## Surface energy and mean nearest-neighbour distance calculated for films that contain germanium

The table below gives the surface energy and mean nearest-neighbour distance for 8 films that contain germanium. All values were obtained from CHGNet 0.3.0 calculations carried out in the chgnet package.

| crystal | crystal structure | film | surface energy (J/m²) | mean nearest-neighbour distance (Å) |
|---|---|---|---|---|
| GeSn2C(100) | Pmn2_1 | 5.8 Å | 0.576 | 2.29 |
| MgGeP2(110) | I-42d | 8.2 Å | 0.517 | 2.36 |
| Ni3IrSi2Ge2(100) | I4mm | 11.6 Å | 0.459 | 2.37 |
| PtGe2(100) | Pnnm | 11.7 Å | 0.809 | 2.48 |
| MnGaGe(001) | P4/nmm | 5.9 Å | 0.180 | 2.53 |
| ThRu2Ge2(100) | I4/mmm | 8.5 Å | 0.872 | 2.57 |
| CaMn2Ge2(100) | I4/mmm | 5.9 Å | 0.934 | 2.58 |
| Sc2GeTe4(100) | I-4m2 | 11.7 Å | 0.141 | 2.81 |

Across the crystals listed, the mean nearest-neighbour distance gives no reliable indication of the surface energy. With a surface energy of 0.934 J/m², CaMn2Ge2(100) stands at the upper end of the range, while Sc2GeTe4(100), at 0.141 J/m², marks the lower end.